The table lists the band gap, mean nearest-neighbour distance and density of 7 crystals that contain beryllium, calculated with SOGGA in VASP 6.6.1. The mean atomic mass is not a result of the calculations but follows from the formula.

```
crystal             band gap (eV)  mean nearest-neighbour distance (Å)  density (g/cm³)  mean atomic mass (u)
BeSe (zinc blende)            2.3                                 2.22             4.35                    44
Zn2BeSeS2 (I-4m2)             2.4                                 2.24             4.29                    47
Zn3BeSeS3 (R3m)               2.4                                 2.21             4.29                    48
MgBe3Se4 (P-43m)              2.5                                 2.29             4.02                    46
Mg3BeSe4 (P-43m)              2.6                                 2.37             3.53                    50
MgBeSe2 (P-4m2)               2.6                                 2.33             3.77                    48
BeO (P4_2/mnm)                7.0                                 1.62             2.91                    13
```

The mean nearest-neighbour distance ranges from 1.62 Å for BeO to 2.37 Å for Mg3BeSe4. A larger mean nearest-neighbour distance tends to go with a higher mean atomic mass. MgBe3Se4 breaks the pattern relative to Zn3BeSeS3. Its mean nearest-neighbour distance is larger (2.29 Å against 2.21 Å), and still its mean atomic mass is lower (46 u against 48 u).